Density of states near the Fermi level and Fermi velocity for a set of crystals of the NiAs type

Calculations with WC, carried out in Elk 10.4.9, provide the density of states near the Fermi level and Fermi velocity of the 8 crystals of the NiAs type listed in the table below. Structural relaxation had been carried out beforehand with r2SCAN, and the resulting structures were used without further change. The mean atomic mass requires no calculation. It is obtained from the formula of each crystal.

| crystal | mean atomic mass (u) | DOS within 0.2 eV of the Fermi level (states/eV per atom) | mean Fermi velocity (×10⁵ m/s) |
|---|---|---|---|
| RhSn | 110.81 | 0.38 | 7.7 |
| BP | 20.89 | 0.27 | 10.5 |
| PdSn | 112.56 | 0.49 | 7.7 |
| PdTe | 117.01 | 0.53 | 5.7 |
| SiSn | 73.40 | 0.51 | 10.5 |
| AuSn | 157.84 | 0.33 | 11.4 |
| ZnSe | 72.18 | 0.17 | 3.4 |
| NiSn | 88.70 | 0.53 | 6.8 |

Within this table, the Fermi velocity and the density of states near the Fermi level show no clear relation to each other. The Fermi velocity ranges from 3.4 ×10⁵ m/s for ZnSe to 11.4 ×10⁵ m/s for AuSn.